Computed lattice parameter a and density of crystals of space group P6/mmm that contain germanium

I calculated the lattice parameter a and density of 11 crystals of space group P6/mmm that contain germanium with MACE-MPA-0 in MACE 0.3.16, and the results are in the table below.

| crystal | a (Å) | density (g/cm³) |
|---|---|---|
| EuGe2 | 4.4323 | 6.8 |
| FeGe | 4.9793 | 7.5 |
| TiFe6Ge6 | 5.0554 | 7.8 |
| HfFe6Ge6 | 5.0807 | 8.8 |
| ZrFe6Ge6 | 5.0841 | 8.0 |
| ZrCo6Ge6 | 5.0977 | 8.4 |
| ScCo6Ge6 | 5.1009 | 8.0 |
| YMn6Si2Ge2Sn2 | 5.2274 | 7.1 |
| MnIrGe2 | 5.3129 | 10.0 |
| ScRe6Ge6 | 5.3967 | 12.8 |
| LaIr3Ge2 | 5.6665 | 13.3 |

As a rule, a larger lattice parameter a goes with a higher density in this table, with some exceptions. This does not hold for YMn6Si2Ge2Sn2 and HfFe6Ge6. Although YMn6Si2Ge2Sn2 has a larger lattice parameter a, 5.2274 Å against 5.0807 Å, its density of 7.1 g/cm³ is lower than the 8.8 g/cm³ of HfFe6Ge6.

Of all the crystals here, LaIr3Ge2 has the highest density (13.3 g/cm³), while EuGe2 has the lowest (6.8 g/cm³). The density rises steadily along the series TiFe6Ge6 7.8 g/cm³, ZrFe6Ge6 8.0 g/cm³, HfFe6Ge6 8.8 g/cm³, in which one element descends its group of the periodic table.